What follows is a table of lattice parameter a, formation energy and density for 8 crystals of space group I-4m2 that contain arsenic, computed with PBE+D3 in CP2K 2026.2.

| crystal | a (Å) | formation energy (eV/atom) | density (g/cm³) |
|---|---|---|---|
| Al3Ga4SbAs6 | 4.096 | -0.3666 | 4.55 |
| Al3Sb2As | 4.272 | -0.2583 | 4.02 |
| AlGa2As2P | 3.989 | -0.4372 | 4.29 |
| Al3Ga4As6P | 4.023 | -0.4465 | 4.34 |
| Al2GaAs2P | 3.991 | -0.5019 | 3.77 |
| Al3Ga4BiAs6 | 4.112 | -0.3228 | 4.91 |
| AlGa2SbAs2 | 4.165 | -0.3179 | 4.78 |
| AlGa2BiAs2 | 4.210 | -0.2355 | 5.54 |

In general, a larger lattice parameter a comes with a higher formation energy in this table. Al3Sb2As goes against this: its lattice parameter a is larger than that of AlGa2BiAs2 (4.272 Å against 4.210 Å), yet its formation energy is lower, -0.2583 eV/atom against -0.2355 eV/atom. Of all entries, Al3Sb2As shows the largest lattice parameter a, 4.272 Å, and AlGa2As2P the smallest, 3.989 Å.